**Computed refractive index, static permittivity and density of crystals that contain cadmium**

The table below contains 13 crystals that contain cadmium. For each of them it gives the refractive index, static permittivity and density, which were calculated with r2SCAN+D3(BJ) using the unnamed code.

```
crystal     structure  long-wavelength refractive index  static relative permittivity  density (g/cm³)
HfCdO3            R-3                               2.1                            15             8.65
Zn3CdTe4           Pm                               2.8                            10             5.74
CdCl2            R-3m                               1.8                             6             4.09
CdP2           Pna2_1                               3.0                            10             4.20
CdCN2            R-3m                               2.0                            11             4.85
Mg2ZnCdTe4         Pm                               2.5                             9             4.75
Mg3CdTe4           Pm                               2.3                             8             4.30
CdCl2       CdI2 type                               1.8                             6             4.09
MgZnCd2Se4        I-4                               2.4                             9             5.01
Mg4CdSe4S        Imm2                               2.1                             7             3.61
CdS            P6_3mc                               2.3                             9             4.80
Zn4CdSe4S        Imm2                               2.5                             9             5.25
MgZnCd2Te4        I-4                               2.6                            10             5.27
```

HfCdO3 has the highest density in this set, 8.65 g/cm³, while Mg4CdSe4S has the lowest, 3.61 g/cm³. The density and the static permittivity tend to go together in this table: a higher density usually comes with a higher static permittivity.

Not every pair follows the trend. MgZnCd2Se4, whose density is higher than that of CdP2 (5.01 g/cm³ versus 4.20 g/cm³), has a static permittivity of 9, which is lower than the 10 found for CdP2. Another case is Zn3CdTe4, whose density of 5.74 g/cm³ is higher than the 4.85 g/cm³ of CdCN2, while its static permittivity, 10, is lower than the 11 of CdCN2.